## Table of minimum direct gap and electron affinity for films that contain oxygen

For this table I ran the unnamed code with r2SCAN on 8 films that contain oxygen and took their minimum direct gap and electron affinity from the output.

| crystal | crystal structure | film | minimum direct gap (eV) | electron affinity (eV) |
|---|---|---|---|---|
| SrSO3(010) | P2_1/m | 13.1 Å | 4.5 | 1.525 |
| MgO(11-20) | wurtzite | 8.3 Å | 3.7 | 2.096 |
| ThTi2O6(010) | C2/m | 5.7 Å | 3.4 | 2.915 |
| Al2O3(11-20) | R-3 | 9.6 Å | 4.5 | 3.142 |
| MgZnO2(11-20) | R-3m | 6.0 Å | 1.4 | 3.655 |
| ScInO3(11-20) | R3c | 10.8 Å | 2.6 | 4.205 |
| TiSiO4(100) | Cmmm | 15.7 Å | 1.3 | 6.498 |
| PbO2(100) | Pbcn | 7.6 Å | 0.8 | 7.302 |

There is a loose tendency for crystals with a larger minimum direct gap to have a smaller electron affinity. An exception I noticed is Al2O3(11-20): its minimum direct gap of 4.5 eV is above the 3.7 eV of MgO(11-20), but its electron affinity, 3.142 eV, is larger than the 2.096 eV I get for MgO(11-20).